Computed formation energy and volume per atom of selected crystals that contain palladium

Unnamed-code calculations at the r2SCAN+SOC level gave the formation energy and volume per atom of 13 crystals that contain palladium shown in the table.

```
crystal             formation energy (eV/atom)  volume per atom (Å³)
PdPtSi (P-62m)                           -0.71                14.389
PdPtSi2 (Pmc2_1)                         -0.59                14.907
Ti2Pd3MoGe3 (Amm2)                       -0.51                15.402
Ti2TaPd3Ge3 (Amm2)                       -0.60                15.594
InPd5 (R32)                              -0.33                15.618
Ti3Pd (Pm-3n)                            -0.35                16.002
PdGe (Pnma)                              -0.42                16.128
Al5Pd (I4/mcm)                           -0.31                16.801
AuPd2Sn (P4/mmm)                         -0.32                16.859
InAu2PdSb (P3m1)                         -0.15                21.558
LaPd2 (P6/mmm)                           -0.78                22.585
La2CuPd (P4/mmm)                         -0.44                24.493
LaPdBiSb (P4/nmm)                        -0.94                26.920
```

The values show no clear connection between volume per atom and formation energy. The volume per atom ranges from 14.389 Å³ for PdPtSi to 26.920 Å³ for LaPdBiSb. Averaged over the 3 crystals that contain lanthanum, the volume per atom is 24.666 Å³, compared with 16.326 Å³ for the remaining crystals.